Work function and density of states near the Fermi level of single layers that contain tellurium

The table lists work function and density of states near the Fermi level for 9 single layers that contain tellurium, all calculated at the PBE level with Quantum ESPRESSO. The crystal structures were relaxed beforehand with PBEsol.

```
crystal	work function (eV)	DOS within 0.2 eV of the Fermi level (states/eV per atom)
ReTeSe	4.034	0.293
TaCrTe4	4.534	0.329
TiVTe4	4.675	0.564
HfVTe4	4.748	0.763
ZrTe2	4.812	0.331
TaMoTe4	4.885	0.704
NbTe2	5.000	1.137
NbTeSe	5.173	0.879
SnTeSe	5.218	0.590
```

Of all entries, SnTeSe has the largest work function (5.218 eV) and ReTeSe the smallest (4.034 eV). Sorting by work function puts the crystals roughly, but not strictly, in order of rising density of states near the Fermi level. SnTeSe and HfVTe4 go against this: SnTeSe has the larger work function (5.218 eV against 4.748 eV), yet its density of states near the Fermi level is lower, 0.590 states/eV per atom against 0.763 states/eV per atom.